Computed maximum shift of a host atom and density of states near the Fermi level for carbon vacancies

These are calculated values, not measured ones: maximum shift of a host atom and density of states near the Fermi level for 13 carbon vacancies, computed with PBEsol using the unnamed code.

| crystal | crystal structure | defect | max. shift of a host atom (Å) | DOS within 0.4 eV of the Fermi level (states/eV per atom) |
|---|---|---|---|---|
| Nb2C | CdI2 type | C vacancy, −1% biaxial strain in the (0001) plane, cell of 26 atoms | 0.045 | 0.61 |
| Zr5Al2C3 | R-3m | C vacancy (site 2 of 2), cell of 29 atoms | 0.068 | 0.44 |
| TiNbC2 | P4/mmm | C vacancy (next to 4 Nb and 2 Ti), cell of 31 atoms | 0.100 | 0.29 |
| HfTaCN | Cm | C vacancy (next to 1 Hf and 5 Ta), cell of 23 atoms | 0.103 | 0.34 |
| TaNbC2 | Pmma | C vacancy (next to 4 Nb and 2 Ta), cell of 31 atoms | 0.110 | 0.40 |
| Si2GeSnC2 | P3m1 | C vacancy (next to 1 Si), cell of 23 atoms | 0.114 | 0.26 |
| Pt2Si3Sn2C3 | P3m1 | C vacancy (next to 1 Si), cell of 39 atoms | 0.117 | 0.23 |
| Zr2Ta5C7 | C2/m | C vacancy (site 3 of 4), cell of 27 atoms | 0.118 | 0.29 |
| TiVC2 | P4/mmm | C vacancy (next to 4 Ti and 2 V), cell of 31 atoms | 0.146 | 0.39 |
| ZrVC2 | P4/mmm | C vacancy (next to 4 V and 2 Zr), +1.5% biaxial strain in the (001) plane, cell of 31 atoms | 0.268 | 0.39 |
| Si5C | I-4m2 | C vacancy, cell of 53 atoms | 0.288 | 0.16 |
| Si3Ge2SnC2 | P3m1 | C vacancy (next to 3 Si and 1 Sn), cell of 31 atoms | 0.629 | 0.19 |
| Si3Ge7C4 | R3m | C vacancy (site 3 of 4), cell of 41 atoms | 0.689 | 0.24 |

There is a tendency for the maximum shift of a host atom to be smaller where the density of states near the Fermi level is higher. The trend breaks for the C vacancy in ZrVC2 and the C vacancy in Si2GeSnC2. Although the C vacancy in ZrVC2 has the higher density of states near the Fermi level of the two (0.39 states/eV per atom and 0.26 states/eV per atom), its maximum shift of a host atom is larger, at 0.268 Å against 0.114 Å. A further exception is the C vacancy in TiVC2 compared with the C vacancy in TiNbC2. Its density of states near the Fermi level is higher (0.39 states/eV per atom vs. 0.29 states/eV per atom), while its maximum shift of a host atom is larger (0.146 Å vs. 0.100 Å). The maximum shift of a host atom ranges from 0.045 Å for the C vacancy in Nb2C up to 0.689 Å for the C vacancy in Si3Ge7C4. Split the table into the 3 crystals that contain germanium and the others: the mean maximum shift of a host atom is 0.477 Å for the first group and 0.136 Å for the second.